Computed volume per atom, density and formation energy in crystals that contain platinum

Here we consider 14 crystals that contain platinum and report their volume per atom, density and formation energy, which were calculated at the LDA level with VASP. The mean atomic mass simply reflects the formula of each crystal and is not a calculated result.

| crystal | volume per atom (Å³) | density (g/cm³) | mean atomic mass (u) | formation energy (eV/atom) |
|---|---|---|---|---|
| Al2CoPt (Heusler) | 12.6 | 10.1 | 77.0 | -0.8062 |
| PtS (P4_2/mmc) | 18.1 | 10.4 | 113.6 | -0.5260 |
| Mn2FePt3 (Cmmm) | 13.1 | 15.9 | 125.2 | -0.0904 |
| CuPtSn2 (P-3m1) | 18.8 | 11.0 | 124.0 | -0.3555 |
| NiPd4Pt3Si8 (Pm) | 14.2 | 9.5 | 80.9 | -0.6697 |
| CoNi2PtSi2 (P3m1) | 11.2 | 10.5 | 71.3 | -0.5827 |
| AlCuPt (P3m1) | 13.6 | 11.7 | 95.2 | -0.3503 |
| Ni2Pt (Cmmm) | 11.8 | 14.7 | 104.2 | -0.0576 |
| Pt4B3 (C2/c) | 11.5 | 16.7 | 116.1 | -0.0709 |
| ZrPtSiGe (Pmm2) | 16.4 | 9.8 | 96.8 | -0.6945 |
| CaPt3PbO8 (R3m) | 13.5 | 9.1 | 73.9 | -1.3795 |
| CoPtSi4 (P4/mmm) | 13.9 | 7.3 | 61.1 | -0.5713 |
| Ni2PtIrSi2 (P3m1) | 12.7 | 12.2 | 93.5 | -0.5312 |
| K2PtSeS (Pmmn) | 23.9 | 5.3 | 76.9 | -0.9939 |

On the whole, the formation energy is higher where the density is higher, although the trend is not strict. Among the departures from this tendency is Al2CoPt. Its density of 10.1 g/cm³ exceeds the 7.3 g/cm³ of CoPtSi4, whereas its formation energy (-0.8062 eV/atom) is lower than the -0.5713 eV/atom found for CoPtSi4. A second exception concerns Ni2PtIrSi2 and CuPtSn2. Although Ni2PtIrSi2 has the higher density (12.2 g/cm³ against 11.0 g/cm³), its formation energy is lower than that of CuPtSn2 (-0.5312 eV/atom against -0.3555 eV/atom).